### Point defects in crystals that contain cobalt: density of states near the Fermi level and maximum atomic spin moment

Calculations with r2SCAN in Quantum ESPRESSO provide the density of states near the Fermi level and maximum atomic spin moment of 10 point defects in crystals that contain cobalt, which are given in the table below. The calculations use structures that had previously been relaxed with PBEsol.

```
crystal   crystal structure                      defect  DOS within 0.4 eV of the Fermi level (states/eV per atom)  max. spin moment of an atom (μB)
FeCoNiPd               Pmmm                      25% Cu                                                       0.49                              3.34
MnCo6Pt              P4/mmm                    16.7% Zn                                                       0.70                              3.49
CoNiPt                 P3m1                      25% Cu                                                       0.89                              2.13
TaCo3            Cu3Au type  Mn-doped, cell of 32 atoms                                                       0.68                              3.03
Co3Ir                 P-6m2                      25% Mn                                                       0.82                              3.33
NbAl2Co              P4/mmm                      25% Hf                                                       0.55                              1.78
CoNiPd                 P3m1                      25% Mn                                                       0.88                              3.79
FeCo5                 P-6m2                      20% Al                                                       0.81                              2.99
Co2Pd                 P-6m2                      25% Au                                                       0.80                              2.19
Fe6CoPt              P4/mmm                    16.7% Mn                                                       0.54                              3.52
```

CoNiPt with 25% Cu shows the highest density of states near the Fermi level in the table (0.89 states/eV per atom), while the lowest belongs to FeCoNiPd with 25% Cu (0.49 states/eV per atom). Knowing the maximum atomic spin moment of a crystal in this table does not allow a reliable estimate of its density of states near the Fermi level. FeCoNiPd with 25% Cu (maximum atomic spin moment 3.34 μB, density of states near the Fermi level 0.49 states/eV per atom) and Co3Ir with 25% Mn (maximum atomic spin moment 3.33 μB, density of states near the Fermi level 0.82 states/eV per atom) agree closely in the first property and differ clearly in the second.